**Aluminium-doped crystals and their calculated substitution energy and distance to the site's neighbours**

We calculated the substitution energy and distance to the site's neighbours of 12 aluminium-doped crystals using r2SCAN as implemented in the unnamed code, and the results are collected in the following table.

```
crystal      crystal structure                      defect  substitution energy (eV)  mean distance to neighbours (Å)
GaAgO2                    R-3m  Al-doped, cell of 52 atoms                    −2.975                             1.93
InTe                 rock salt  Al-doped, cell of 32 atoms                     0.366                             2.94
MgZnO2                    R-3m  Al-doped, cell of 32 atoms                    −1.178                             1.97
Ti3SiC2               P6_3/mmc  Al-doped, cell of 48 atoms                     0.292                             2.76
HfB2                    P6/mmm  Al-doped, cell of 54 atoms                     3.772                             2.00
SiGe3O8                   C2/m  Al-doped, cell of 48 atoms                     0.962                             1.88
VZn3                Cu3Au type  Al-doped, cell of 32 atoms                    −0.583                             2.68
Pd9Sn2Bi                P4/mmm  Al-doped, cell of 24 atoms                    −0.612                             2.78
Ga2In2Sb3As                 Cm  Al-doped, cell of 32 atoms                    −0.074                             2.66
LiNi2P2                 I4/mmm  Al-doped, cell of 25 atoms                     1.776                             2.89
WN                     WC type  Al-doped, cell of 36 atoms                    −1.988                             2.13
ZrB2                    P6/mmm  Al-doped, cell of 24 atoms                     3.255                             2.02
```

No systematic connection between the distance to the site's neighbours and the substitution energy is apparent in these data. The defects considered here are neutral, with energies given for atoms exchanged with the pure elements.